Density, mean nearest-neighbour distance and bulk modulus of crystals of space group I4/mmm that contain tantalum

For 8 crystals of space group I4/mmm that contain tantalum, the table gives the density, mean nearest-neighbour distance and bulk modulus as calculated with r2SCAN in the unnamed plane-wave code. The mean atomic mass needs no calculation, since the formula fixes it.

```
crystal  density (g/cm³)  mean atomic mass (u)  mean nearest-neighbour distance (Å)  bulk modulus (GPa)
TaW2               18.42                 182.9                                2.754                 277
Ta2CuIr            16.77                 154.4                                2.781                 240
Ta8Cr              15.96                 166.6                                2.776                 206
Hf6Ta              13.61                 178.8                                3.103                 112
TaNbGe             11.08                 115.5                                2.670                 184
TaGa3              10.41                  97.5                                2.680                 142
TaV6                8.25                  69.5                                2.601                 193
Ti6Ta               6.41                  66.9                                2.818                 116
```

The table shows a tendency for mean atomic mass and density to rise together. Compare Hf6Ta with Ta2CuIr: Hf6Ta has the higher mean atomic mass, 178.8 u against 154.4 u, while its density of 13.61 g/cm³ is lower than the 16.77 g/cm³ of Ta2CuIr. Hf6Ta is less dense than Ta2CuIr even though its atoms are heavier. The reason is that they take up more room: 21.818 Å³ per atom against 15.294 Å³.